Here are 6 films that contain silicon with their work function and density of states near the Fermi level, all calculated with HISS in the unnamed plane-wave code. For the structures, I rely on relaxations done with r2SCAN before the present calculations.

\begin{tabular}{lrrrr}
\hline
crystal & crystal structure & film & work function (eV) & DOS within 0.2 eV of the Fermi level (states/eV per atom) \\
\hline
Hf2Si(100) & I4/mcm & 13.0 Å & 2.723 & 0.390 \\
Zr3Ti3SiGe2(10-10) & P-62m & 6.1 Å & 3.537 & 0.780 \\
TiRu2Si(110) & Heusler & 10.5 Å & 4.228 & 0.241 \\
NbWSi2C4(11-20) & P3m1 & 6.3 Å & 4.360 & 0.136 \\
VSi2(11-20) & P6\_222 & 7.5 Å & 4.498 & 0.336 \\
FeSi(110) & CsCl type & 13.5 Å & 4.796 & 0.166 \\
\hline
\end{tabular}

Zr3Ti3SiGe2(10-10) has the highest density of states near the Fermi level in the table, 0.780 states/eV per atom, and NbWSi2C4(11-20) the lowest, 0.136 states/eV per atom. I see a tendency for the density of states near the Fermi level to be lower in crystals whose work function is larger. Zr3Ti3SiGe2(10-10) and Hf2Si(100) go against this: Zr3Ti3SiGe2(10-10) has the larger work function (3.537 eV against 2.723 eV), yet its density of states near the Fermi level is higher, 0.780 states/eV per atom against 0.390 states/eV per atom.